## The net spin moment per atom and work function of films that contain cobalt

Listed are 18 films that contain cobalt with their net spin moment per atom and work function, each calculated with WC in SIESTA. The calculations start from structures relaxed earlier with PBEsol.

```
crystal	crystal structure	film	net moment per atom (μB)	work function (eV)
GaCo3(0001)	P6_3/mmc	6.1 Å	1.107	4.8
Co3Mo(0001)	P6_3/mmc	6.0 Å	0.430	4.8
AlCoCu(110)	I4mm	6.0 Å	0.298	4.7
Mn2Fe2Co(110)	C2/m	11.1 Å	1.812	4.1
AlFeCo2(110)	Heusler	6.0 Å	1.232	4.6
VAlCo2(110)	Heusler	8.0 Å	0.033	4.6
BaCo2As2(101)	I4/mmm	3.7 Å	0.378	4.0
CrAlCo2(110)	Heusler	4.0 Å	0.000	4.8
CoNiPd2(110)	Pmm2	4.3 Å	0.817	5.0
Co2C(100)	Pnnm	10.8 Å	0.226	4.4
FeCoNi(100)	I4mm	4.9 Å	1.715	4.1
CoAg(11-20)	WC type	6.7 Å	0.849	4.2
CoCu4(100)	C2/m	3.7 Å	0.360	4.8
CoNi2Cu(110)	Pmm2	4.0 Å	0.775	5.1
CoRh(10-10)	NiAs type	6.8 Å	1.200	4.9
CoNi3B2(110)	Fmm2	3.6 Å	0.246	4.5
LaCo2As2(101)	I4/mmm	3.7 Å	0.158	4.5
SrCo2P2(101)	I4/mmm	3.5 Å	0.340	4.3
```

The work function does not follow the net spin moment per atom in any clear way here. For the 3 crystals that contain iron, the net spin moment per atom averages 1.586 μB. The remaining crystals average 0.481 μB.